We used the unnamed code with PBEsol to calculate the Debye temperature, minimum direct gap, elastic constant C11 and elastic constant C33 of 16 crystals of four elements, and the table summarizes what came out.

```
crystal	elastic Debye temperature (K)	minimum direct gap (eV)	C11 (GPa)	C33 (GPa)
Cs4ZrHfI12 (R-3m)	103.56	1.75	20.17	21.35
K2ZnCdP2 (P-6m2)	295.29	0.22	108.09	39.72
LiAlCd2Se4 (I-42m)	210.67	1.63	58.73	54.73
AlCd2AgSe4 (I-42m)	200.04	0.71	71.31	67.03
Ba2Ca3As2O2 (I4/mmm)	294.68	1.10	103.55	70.91
MgCdSn2P4 (I-4)	294.58	0.85	86.83	84.50
Mg2Zn3SeS4 (I-4m2)	314.96	2.30	110.68	90.82
Sc2CuAgS4 (I-4)	193.10	1.58	78.27	92.91
Al3CuP2S2 (P-4m2)	456.35	1.21	155.89	119.92
Al3GaInP5 (R3m)	435.71	1.29	146.74	160.55
Al3Ga2AsP4 (R3m)	449.71	1.54	153.84	163.41
CuSeCN (P6_3mc)	254.62	1.80	53.12	191.43
MgSc2HfO6 (R3)	557.26	4.62	304.73	245.80
ScGaIn2O6 (P-6m2)	485.44	2.00	267.93	264.36
Ba3ZrSn2O9 (P-3m1)	507.96	3.07	281.54	276.47
MgZrAl2O6 (P4/mmm)	799.88	2.66	417.04	375.13
```

MgSc2HfO6 stands out with the largest minimum direct gap, 4.62 eV, whereas the smallest value, 0.22 eV, is found for K2ZnCdP2. On the whole, crystals with a larger minimum direct gap also tend to have a higher elastic constant C33, although the trend is not without exceptions. Cs4ZrHfI12 and MgCdSn2P4 run against this tendency. Although the minimum direct gap of Cs4ZrHfI12 is larger, 1.75 eV as against 0.85 eV, its elastic constant C33 (21.35 GPa) is lower than that of MgCdSn2P4 (84.50 GPa). The 5 crystals that contain oxygen have a mean minimum direct gap of 2.69 eV, compared with 1.35 eV for the others.